### Crystals of space group Immm that contain oxygen: bulk modulus, volume per atom and Poisson's ratio

The table below lists the bulk modulus, volume per atom and Poisson's ratio of 10 crystals of space group Immm that contain oxygen, all calculated with MACE-MPA-0+D3(BJ) in MACE.

```
crystal    bulk modulus (GPa)  volume per atom (Å³)  Poisson's ratio
Si3SnO8                262.02                  9.05            0.254
Si2GeSnO8              246.18                  9.41            0.258
HfSi2SnO8              236.08                 10.05            0.266
SiSn3O8                201.03                 11.19            0.307
SrZn2O3                126.97                 12.53            0.295
LuTaO4                 191.80                 12.79            0.312
SrCd2O3                 96.21                 15.00            0.319
SrCa2O3                 88.22                 15.77            0.315
Ba3SrO8                 85.98                 16.50            0.334
BaSr4O5                 86.78                 17.95            0.242
```

The bulk modulus is highest for Si3SnO8, at 262.02 GPa, and lowest for Ba3SrO8, at 85.98 GPa. As a rough rule in this table, the bulk modulus is lower for crystals whose volume per atom is larger, although not every pair follows it. This does not hold for LuTaO4 and SrZn2O3: the volume per atom of LuTaO4 is larger (12.79 Å³ compared with 12.53 Å³), but its bulk modulus is higher, 191.80 GPa against 126.97 GPa. For the 5 crystals that contain strontium, the mean bulk modulus is 96.83 GPa. The rest of the table averages 227.42 GPa.